### Crystals of three elements: mean nearest-neighbour distance and formation energy

For this table we took 11 crystals of three elements and ran PET-OMAD-S calculations in UPET 0.3.1 to get their mean nearest-neighbour distance and formation energy. Mean atomic mass was taken straight from the formula rather than from the calculations.

| crystal | structure | mean nearest-neighbour distance (Å) | mean atomic mass (u) | formation energy (eV/atom) |
|---|---|---|---|---|
| PtRhPb4 | Cmme | 2.900 | 187.80 | −0.0961 |
| Ta3WMo2 | Amm2 | 2.715 | 153.10 | −0.0768 |
| In5Sb3As2 | I-4m2 | 2.726 | 108.92 | −0.1089 |
| Ta3SiC2 | P-3m1 | 2.275 | 99.16 | −0.5485 |
| SiGe2Sn5 | R3m | 2.650 | 95.86 | 0.0720 |
| NaCd4As3 | R-3m | 2.731 | 87.17 | −0.1726 |
| AlIn3P4 | Amm2 | 2.456 | 61.92 | −0.2802 |
| V5SiB2 | I4/mcm | 2.168 | 38.05 | −0.7401 |
| ZrSiN2 | P4/mmm | 2.219 | 36.83 | −0.7687 |
| ZrSi2N4 | P2_1/m | 1.782 | 29.06 | −1.2378 |
| LiAlSi | P4/nmm | 2.576 | 20.67 | −0.1574 |

The highest formation energy in the table belonged to SiGe2Sn5 (0.0720 eV/atom), and the lowest formation energy belonged to ZrSi2N4 (−1.2378 eV/atom). On the whole, mean nearest-neighbour distance and formation energy moved together here. Where the mean nearest-neighbour distance was larger, the formation energy was mostly higher. Take NaCd4As3 and SiGe2Sn5. NaCd4As3 had a larger mean nearest-neighbour distance (2.731 Å vs. 2.650 Å) but a lower formation energy (−0.1726 eV/atom vs. 0.0720 eV/atom), which went against the trend.